The table below holds 11 crystals that contain silver. Its columns give the band gap on the k-point mesh and net spin moment per atom. The values come from calculations with PBE+U in VASP 6.6.1. A gap below 0.1 eV counts as zero. The column for mean atomic mass comes from the chemical formula alone.

<table>
<tr><th>crystal</th><th>structure</th><th>mean atomic mass (u)</th><th>gap on the k-point mesh (eV)</th><th>net moment per atom (μB)</th></tr>
<tr><td>MnAgGe2O6</td><td>P2</td><td>40.41</td><td>0.29</td><td>0.00</td></tr>
<tr><td>NiAg5F8</td><td>R-3m</td><td>53.57</td><td>0.00</td><td>0.21</td></tr>
<tr><td>CrCuAgO3</td><td>Pnna</td><td>45.23</td><td>0.00</td><td>0.34</td></tr>
<tr><td>AlCoAgF6</td><td>P321</td><td>34.20</td><td>2.26</td><td>0.33</td></tr>
<tr><td>GdAg3Br6</td><td>R-3</td><td>96.03</td><td>2.40</td><td>0.70</td></tr>
<tr><td>BaV2Ag2O7</td><td>I4/mmm</td><td>47.25</td><td>0.41</td><td>0.00</td></tr>
<tr><td>Li2FeAg3F8</td><td>R-3m</td><td>38.95</td><td>1.82</td><td>0.36</td></tr>
<tr><td>Hf2FeAgF11</td><td>C2/m</td><td>48.64</td><td>3.38</td><td>0.27</td></tr>
<tr><td>VMn6AgO12</td><td>R-3</td><td>34.02</td><td>0.18</td><td>1.20</td></tr>
<tr><td>V2TlAgO6</td><td>C2/c</td><td>51.01</td><td>2.08</td><td>0.00</td></tr>
<tr><td>CrNiAgO4</td><td>P2_1/m</td><td>40.37</td><td>0.69</td><td>0.00</td></tr>
</table>

The mean atomic mass and the net spin moment per atom show no clear relation in this table. Compare AlCoAgF6 with VMn6AgO12. The mean atomic mass is almost equal, 34.20 u against 34.02 u. The net spin moment per atom, however, is 0.33 μB against 1.20 μB.